Crystals of space group P-31m that contain fluorine: calculated band gap and lattice parameter c

The following table contains calculated values of the band gap and lattice parameter c for 6 crystals of space group P-31m that contain fluorine. The calculations were performed in the unnamed plane-wave code with PBE.

| crystal | band gap (eV) | c (Å) |
|---|---|---|
| Li2VF6 | 0.0 | 4.47 |
| Li2NbF6 | 0.0 | 4.66 |
| Ag2SnF6 | 1.2 | 5.14 |
| Li2ZrF6 | 6.8 | 4.70 |
| Cu2SnF6 | 0.0 | 4.94 |
| Li2SnF6 | 5.1 | 4.63 |

No clear relation between lattice parameter c and band gap is apparent in this table.